Here are 6 sheets that contain hafnium. For each I give the minimum direct gap, electron affinity, effective hole mass and ionisation energy as I calculated them at the PBEsol level with GPAW 26.7.0. The structures themselves come from an earlier relaxation with PBE.

| crystal | minimum direct gap (eV) | electron affinity (eV) | hole mass (mₑ) | ionisation energy (eV) |
|---|---|---|---|---|
| Hf2TiSeS5 | 0.39 | 5.56 | 0.21 | 5.9 |
| ZrHf2SeS5 | 1.00 | 5.22 | 0.23 | 6.1 |
| ZrHfTiS6 | 1.07 | 5.54 | 0.21 | 6.2 |
| Hf2SnSeS5 | 1.20 | 5.58 | 0.28 | 6.3 |
| HfSe2 | 1.34 | 5.06 | 0.16 | 5.6 |
| HfO2 | 4.93 | 3.38 | 1.59 | 8.1 |

I see a general trend: a larger effective hole mass usually comes with a higher ionisation energy. I'd point out ZrHf2SeS5 and ZrHfTiS6 as a counterexample. ZrHf2SeS5 has an effective hole mass of 0.23 mₑ and ZrHfTiS6 one of 0.21 mₑ, while their ionisation energies are 6.1 eV and 6.2 eV, so the ionisation energy of ZrHf2SeS5 is lower.